Below are 7 crystals that contain sulfur. For each, the Young's modulus, maximum zone-centre phonon frequency without LO shift and volume per atom were calculated. The calculations used Stillinger-Weber in LAMMPS.

```
crystal      structure  Young's modulus (GPa)  max. phonon at Γ, no LO shift (cm⁻¹)  volume per atom (Å³)
Zn2CdHgS4        P-42m                     74                                445.49                 22.24
Zn2CdSe2S           Cm                     86                                431.80                 23.36
Hg3SeS2          I-4m2                     59                                343.33                 26.09
CdHg3Se2S2        P3m1                     64                                343.93                 26.46
Cd4Hg2Se3S3       P3m1                     77                                368.10                 26.35
CdHg2Se2S         Imm2                     64                                351.19                 26.97
ZnCd4S5           Imm2                     93                                431.61                 23.74
```

The Young's modulus ranges from 59 GPa for Hg3SeS2 to 93 GPa for ZnCd4S5. Crystals with a higher Young's modulus mostly have a higher maximum zone-centre phonon frequency without LO shift as well. Check ZnCd4S5 and Zn2CdHgS4 for yourself. ZnCd4S5 has the higher Young's modulus (93 GPa, against 74 GPa for Zn2CdHgS4), yet its maximum zone-centre phonon frequency without LO shift (431.61 cm⁻¹) is lower than that of Zn2CdHgS4 (445.49 cm⁻¹). 3 crystals in the table contain zinc. Their mean Young's modulus is 84 GPa. The others average 66 GPa. The calculations cover crystals that may not all be makeable. Some exist only on paper.